The table contains 7 films that contain aluminium. For each crystal it shows the band gap and electron affinity, calculated with RPBE in Quantum ESPRESSO 7.5. Before these calculations, the structures had been relaxed with PBEsol, which is a different method.

\begin{tabular}{lrrrr}
\hline
crystal & crystal structure & film & band gap (eV) & electron affinity (eV) \\
\hline
Al3GaO6(0001) & – & 9 Å, Ga at the surface & 3.994 & 2.201 \\
AlInAsP(010) & Cc & 12.2 Å & 1.289 & 3.936 \\
AlGa2P3(100) & I-4m2 & 7.7 Å & 1.334 & 4.117 \\
AlGaPN(11-20) & P3m1 & 6.9 Å & 1.630 & 3.539 \\
AlGa2AsP2(010) & Imm2 & 7.8 Å & 1.187 & 4.065 \\
Al2O3(0001) & – & 9 Å, Al at the surface & 4.862 & 1.646 \\
AlSb(11-20) & wurtzite & 6.5 Å & 0.531 & 4.405 \\
\hline
\end{tabular}

Of all crystals in the table, AlSb(11-20) has the largest electron affinity and Al2O3(0001) the smallest. As a rule of thumb for this table, the larger the electron affinity, the smaller the band gap. Not every pair of crystals follows it. The tendency does not hold for AlGa2P3(100) and AlInAsP(010). For AlGa2P3(100), the electron affinity is 4.117 eV and the band gap is 1.334 eV. For AlInAsP(010), they are 3.936 eV and 1.289 eV. So AlGa2P3(100) has the larger electron affinity but the larger band gap.